### Crystals of space group P3m1, with calculated minimum optical phonon frequency and maximum zone-centre phonon frequency without LO shift

Calculations with PBE in VASP gave the minimum optical phonon frequency and maximum zone-centre phonon frequency without LO shift of 9 crystals of space group P3m1, which are collected in the table. The column for mean atomic mass is obtained from the formula of each crystal and not from the calculations.

```
crystal   min. optical phonon at Γ (cm⁻¹)  mean atomic mass (u)  max. phonon at Γ, no LO shift (cm⁻¹)
ZrSi7C8                               -38                  24.0                                   910
CdPbSe2                                21                 119.4                                   168
In4SbP3                                29                  84.2                                   303
Al5GaAs6                               43                  54.5                                   375
AlCuO2                                 48                  30.6                                   785
BaZn2TeC                               60                  81.5                                   500
Nb3VC2                                 61                  58.9                                   626
ZnSiP2                                 83                  38.9                                   493
CaZnO2                                106                  34.4                                   499
```

Among these crystals the minimum optical phonon frequency is highest for CaZnO2 (106 cm⁻¹) and lowest for ZrSi7C8 (-38 cm⁻¹). The values of the minimum optical phonon frequency and of the mean atomic mass appear unrelated in this table. A mean minimum optical phonon frequency of 83 cm⁻¹ is found for the 3 crystals that contain zinc, and one of 27 cm⁻¹ for the others. Negative entries in the phonon frequency table are to be read as imaginary frequencies, and each one shows that the structure, as given, is not stable.